**Transverse speed of sound and bulk modulus of crystals that contain vanadium**

Below are 10 crystals that contain vanadium. The columns give their transverse speed of sound and bulk modulus. These values come from PBEsol calculations in the unnamed code.

```
crystal   structure  transverse speed of sound (km/s)  bulk modulus (GPa)
Li3VS4        P-43m                             1.946               12.43
KV2O5          Pmmn                             3.019               43.35
LaVMo2         P2/m                             1.769               86.91
Nb2VNi         Ama2                             3.213              200.72
NbVC          I-4m2                             3.236              204.11
TiVB2        P4/mmm                             5.028              214.12
VWCS            R3m                             3.030              215.29
VNi2           Immm                             3.417              237.57
Hf2V2CN3       C2/m                             3.895              270.73
VB2        P6_3/mmc                             7.036              277.80
```

The highest transverse speed of sound belongs to VB2, with 7.036 km/s. The lowest belongs to LaVMo2, with 1.769 km/s. The transverse speed of sound mostly grows with the bulk modulus. A few crystals may break this pattern. Compare VWCS with NbVC. The bulk modulus is higher for VWCS, at 215.29 GPa against 204.11 GPa. The transverse speed of sound of VWCS, 3.030 km/s, is nevertheless lower than that of NbVC, 3.236 km/s. VNi2 and TiVB2 likewise go against the tendency. The bulk modulus of VNi2 (237.57 GPa) is higher than that of TiVB2 (214.12 GPa). Even so, the transverse speed of sound of VNi2 (3.417 km/s) is lower than that of TiVB2 (5.028 km/s).